The table below lists the maximum atomic spin moment and degree of spin polarisation near the Fermi level of 10 crystals that contain manganese, calculated with PBE+U in GPAW 26.7.0. Before these calculations, all structures were relaxed with PBEsol.

| crystal | max. spin moment of an atom (μB) | degree of spin polarisation (%) |
|---|---|---|
| SrMnCO2 (P4/mmm) | 2.991 | 2.7 |
| MnFeSO (R3m) | 4.375 | 37.8 |
| MnCoAg2O4 (I-4m2) | 4.029 | 38.4 |
| Sr2MnCoO6 (P4/mmm) | 2.977 | 47.1 |
| MnZnO2 (P3m1) | 4.469 | 70.3 |
| Li2MnCoO4 (I-4m2) | 3.637 | 76.7 |
| Cs2LiMnF6 (Fm-3m) | 3.904 | 100.0 |
| MnFeSb2O6 (R3) | 4.077 | 100.0 |
| La2MnFeO6 (R-3) | 4.041 | 100.0 |
| K2LiMnF6 (Fm-3m) | 3.881 | 100.0 |

Of all entries, MnZnO2 had the largest maximum atomic spin moment (4.469 μB) and Sr2MnCoO6 the smallest (2.977 μB). The degree of spin polarisation near the Fermi level did not follow the maximum atomic spin moment in any evident way.

The maximum atomic spin moment of MnCoAg2O4 (4.029 μB) was close to that of MnFeSb2O6 (4.077 μB), while the degree of spin polarisation near the Fermi level differed markedly, at 38.4 % and 100.0 %. The 3 crystals that contain iron had a mean maximum atomic spin moment of 4.164 μB, the others one of 3.698 μB.